## Table of minimum optical phonon frequency and shear modulus for crystals that contain molybdenum

The table below holds minimum optical phonon frequency and shear modulus for 13 crystals that contain molybdenum. All values were calculated with PBE using the unnamed code.

| crystal | min. optical phonon at Γ (cm⁻¹) | shear modulus (GPa) |
|---|---|---|
| CuAg2Mo2 (I4mm) | 76.23 | 54.2 |
| AlWMo2N4 (Cm) | 101.63 | 58.9 |
| V2Mo (cubic Laves) | 179.04 | 77.4 |
| Ga2MoO6 (P4_2/mnm) | -27.90 | 89.2 |
| Na3WMo2O6 (C2/m) | 17.16 | 89.9 |
| Ta2Mo3 (Fmmm) | 80.11 | 92.9 |
| TiMn2Mo (Heusler) | 222.75 | 108.6 |
| WMo (Cmmm) | 137.85 | 132.0 |
| WMo (Cmme) | 101.66 | 134.3 |
| W2MoN3 (Cm) | 123.43 | 159.5 |
| WMoSi2Ge2 (Cmmm) | 153.92 | 160.5 |
| TiMo2N3 (P-3m1) | 101.01 | 218.0 |
| TaW2MoN4 (P3m1) | 80.65 | 218.5 |

TiMn2Mo has the highest minimum optical phonon frequency in the table, 222.75 cm⁻¹. Ga2MoO6 has the lowest, -27.90 cm⁻¹. Minimum optical phonon frequency and shear modulus show no consistent trend here. Minimum optical phonon frequency is almost the same for Ta2Mo3 and TaW2MoN4, 80.11 cm⁻¹ and 80.65 cm⁻¹. Shear modulus differs clearly: 92.9 GPa and 218.5 GPa.

In the table below, a negative phonon frequency stands for an imaginary one. Where such a value appears, the structure is not stable as given.